### Calculated maximum atomic spin moments of crystals that contain copper

The table lists the maximum atomic spin moments of 11 crystals that contain copper, calculated with r2SCAN in VASP 6.6.1. Before these calculations, the structures had been relaxed with PBEsol. The mean atomic mass is determined by the formula and requires no calculation.

\begin{tabular}{lrrr}
\hline
crystal & structure & max. spin moment of an atom (μB) & mean atomic mass (u) \\
\hline
Mn2NiCuSb2 & R3m & 4.14 & 79 \\
Co3Ni4Cu & P2/m & 1.93 & 59 \\
Zn2CuAs2O8 & P-1 & 0.67 & 36 \\
CoCuAgPd & P3m1 & 2.03 & 84 \\
Ga2Cu4O7 & P6\_3/mmc & 0.63 & 39 \\
CoNi2Cu3 & P3m1 & 1.92 & 61 \\
CuH2SO5 & P-1 & 0.71 & 20 \\
Pr2CuO4 & I4/mmm & 1.69 & 58 \\
CoNiCu3Pt & P3m1 & 1.97 & 84 \\
CoCu3Pt2 & P3m1 & 2.04 & 107 \\
CoNiCu2 & Imm2 & 1.91 & 61 \\
\hline
\end{tabular}

The mean atomic mass and the maximum atomic spin moment tend to increase together across the table. Contrary to this tendency, the maximum atomic spin moment of Ga2Cu4O7 (0.63 μB) is smaller than that of CuH2SO5 (0.71 μB), even though the mean atomic mass of Ga2Cu4O7 (39 u) is higher than that of CuH2SO5 (20 u). The maximum atomic spin moment is largest for Mn2NiCuSb2, at 4.14 μB, and smallest for Ga2Cu4O7, at 0.63 μB.